Computed values of maximum shift of a host atom and outward shift of the neighbours in point defects in crystals that contain germanium

Below are maximum shift of a host atom and outward shift of the neighbours for 14 point defects in crystals that contain germanium. Every value is a calculated result. The calculations used PBEsol and were run in GPAW.

```
crystal,crystal structure,defect,max. shift of a host atom (Å),mean outward shift of neighbours (Å)
Sc6ZnGeN8,P-42m,"Zn-on-Sc antisite (site 3 of 3), cell of 32 atoms",0.048,-0.04
Si5Ge3,Cm,"Si vacancy (site 1 of 5), cell of 31 atoms",0.509,-0.36
SnGeSiC,P3m1,"Si vacancy (next to 1 C), cell of 31 atoms",0.243,0.16
Ge4Sn,Imm2,"Sn vacancy, cell of 29 atoms",0.603,-0.51
SiGe7Sn4,P3m1,"Ge-on-Sn antisite (site 1 of 4), cell of 36 atoms",0.161,-0.13
Ge3Sn,R3m,"Sn-on-Ge antisite (next to 3 Ge and 1 Sn), cell of 28 atoms",0.130,0.13
Si4Ge,R3m,"Si vacancy (site 2 of 8), cell of 39 atoms",1.543,-0.53
K2GeF6,P-3m1,"K vacancy, cell of 26 atoms",0.184,0.05
SiGeSn2O8,C2,"Ge-on-Sn antisite, cell of 24 atoms",0.202,-0.18
SiGe4,C2/m,"Ge-on-Si antisite, cell of 30 atoms",0.042,0.04
GeSnSeS,R3m,"Se vacancy, cell of 27 atoms",0.420,-0.02
Si3Ge7,R3m,"Ge-on-Si antisite (site 3 of 3), cell of 40 atoms",0.044,0.04
SiGe2,P3m1,"Ge-on-Si antisite (site 4 of 4), cell of 48 atoms",0.045,0.04
SiGe,Cm,"Si vacancy (site 3 of 5), cell of 29 atoms",0.494,-0.29
```

Of all crystals in the table, the Si vacancy in Si4Ge has the largest maximum shift of a host atom, with 1.543 Å. The Ge-on-Si antisite in SiGe4 has the smallest, with 0.042 Å. As a rule, the maximum shift of a host atom is smaller in crystals whose outward shift of the neighbours is larger. Compare the Si vacancy in SnGeSiC with the Zn-on-Sc antisite in Sc6ZnGeN8. The outward shift of the neighbours is 0.16 Å for the Si vacancy in SnGeSiC and -0.04 Å for the Zn-on-Sc antisite in Sc6ZnGeN8, so it is larger for the Si vacancy in SnGeSiC. The maximum shift of a host atom is 0.243 Å for the Si vacancy in SnGeSiC and 0.048 Å for the Zn-on-Sc antisite in Sc6ZnGeN8, which is larger for the Si vacancy in SnGeSiC.